**Computed change in volume per atom and distance to the site's neighbours for phosphorus-doped crystals that contain oxygen**

For 11 phosphorus-doped crystals that contain oxygen, the change in volume per atom and distance to the site's neighbours given here were obtained from PET-OMat-S calculations carried out with UPET.

| crystal | crystal structure | defect | change in volume (%) | mean distance to neighbours (Å) |
|---|---|---|---|---|
| LuAsO4 | I4_1/amd | P-doped, cell of 48 atoms | -1.206 | 1.56 |
| Sr3MoO6 | P2_1/c | P-doped, cell of 40 atoms | 2.238 | 1.71 |
| Zn3CdO4 | P3m1 | P-doped, cell of 48 atoms | 2.410 | 2.29 |
| LaCuSeO | P4/nmm | P-doped, cell of 32 atoms | -0.475 | 2.32 |
| MgAl2O4 | spinel | P-doped, cell of 56 atoms | 2.768 | 2.33 |
| SrAl4O7 | C2/c | P-doped, cell of 24 atoms | 3.834 | 2.38 |
| Zr3HfO8 | Pmm2 | P-doped, cell of 24 atoms | 7.733 | 2.45 |
| TaBiO4 | P-1 | P-doped, cell of 24 atoms | 5.133 | 2.54 |
| CdO | rock salt | P-doped, cell of 32 atoms | 3.325 | 2.55 |
| Sr3SiO | Pnma | P-doped, cell of 40 atoms | 4.513 | 2.83 |
| RbLaO2 | R-3m | P-doped, cell of 28 atoms | 4.568 | 2.95 |

- At one end of the range stands P-doped RbLaO2, whose distance to the site's neighbours of 2.95 Å is the largest in the table, and at the other end P-doped LuAsO4, with 1.56 Å.
- In general, a larger distance to the site's neighbours goes along with a larger change in volume per atom in this set.
- The tendency does not hold for every pair. P-doped Sr3SiO has the larger distance to the site's neighbours (2.83 Å against 2.45 Å for P-doped Zr3HfO8), yet its change in volume per atom of 4.513 % is smaller than that of P-doped Zr3HfO8, at 7.733 %.